## Crystals that contain hydrogen: transverse speed of sound, Poisson's ratio and density

The transverse speed of sound, Poisson's ratio and density in this table came from LDA calculations run in VASP 6.6.1, one for each of the 13 crystals that contain hydrogen.

```
crystal	transverse speed of sound (km/s)	Poisson's ratio	density (g/cm³)
LiH (rock salt)	7.5	0.07	0.883
AlH3 (R-3c)	5.6	0.08	1.602
BaCaLi2H6 (Fm-3m)	4.1	0.11	3.150
NaLi3H4 (Pm-3m)	5.8	0.12	1.090
BaSr2Al3Si3H3 (R3)	3.5	0.19	3.584
KH (rock salt)	2.8	0.21	1.626
CaMgFeH6 (F-43m)	4.3	0.21	2.958
MgH2 (rutile)	4.7	0.25	1.498
YH2 (fluorite)	3.4	0.26	4.514
K2HCl (P4/mmm)	2.5	0.27	1.839
BaH2 (fluorite)	2.1	0.27	3.916
LaH2 (fluorite)	2.4	0.30	5.449
HfTiH4 (P4/mmm)	2.1	0.40	8.406
```

Crystals whose transverse speed of sound was higher usually had a Poisson's ratio that was lower, with some exceptions. Take MgH2 and BaSr2Al3Si3H3. MgH2 had a higher transverse speed of sound (4.7 km/s vs. 3.5 km/s) but a higher Poisson's ratio (0.25 vs. 0.19), which went against the trend. We grouped together the 3 crystals that contain lithium. Their transverse speed of sound averaged 5.8 km/s, while the other crystals averaged 3.3 km/s.